We calculated the Fermi velocity and density of states near the Fermi level of 12 crystals of space group P4/mmm. The method was WC, and the program was GPAW 26.7.0. The atomic positions and cell shapes were taken from a prior PBEsol relaxation. The mean atomic mass in the table comes from the formula alone. No calculation was needed for it.

| crystal | mean atomic mass (u) | mean Fermi velocity (×10⁵ m/s) | DOS within 0.2 eV of the Fermi level (states/eV per atom) |
|---|---|---|---|
| Ag3Au | 130.1 | 11.65 | 0.28 |
| Al2NiCu | 44.1 | 8.90 | 0.23 |
| Ga2SbP | 73.0 | 8.19 | 0.53 |
| CdHgTeS | 118.2 | 7.14 | 0.30 |
| TaRhIr2 | 167.1 | 6.03 | 0.40 |
| Al2NiRu | 53.4 | 5.33 | 0.35 |
| HfMoN2 | 75.6 | 5.00 | 0.61 |
| ZrMoN2 | 53.8 | 4.98 | 0.62 |
| VMoN2 | 43.7 | 3.83 | 0.82 |
| CrMoN2 | 44.0 | 3.66 | 0.74 |
| Hf2VRh | 127.7 | 3.22 | 1.05 |
| TaCu2Rh | 102.7 | 2.92 | 1.02 |

Fermi velocity and density of states near the Fermi level tend to move in opposite directions. Where the Fermi velocity is higher, the density of states near the Fermi level is usually lower. Compare Ga2SbP with Al2NiRu. The Fermi velocity is 8.19 ×10⁵ m/s for Ga2SbP and 5.33 ×10⁵ m/s for Al2NiRu. The density of states near the Fermi level, however, is 0.53 states/eV per atom for Ga2SbP and 0.35 states/eV per atom for Al2NiRu, so that of Ga2SbP is higher.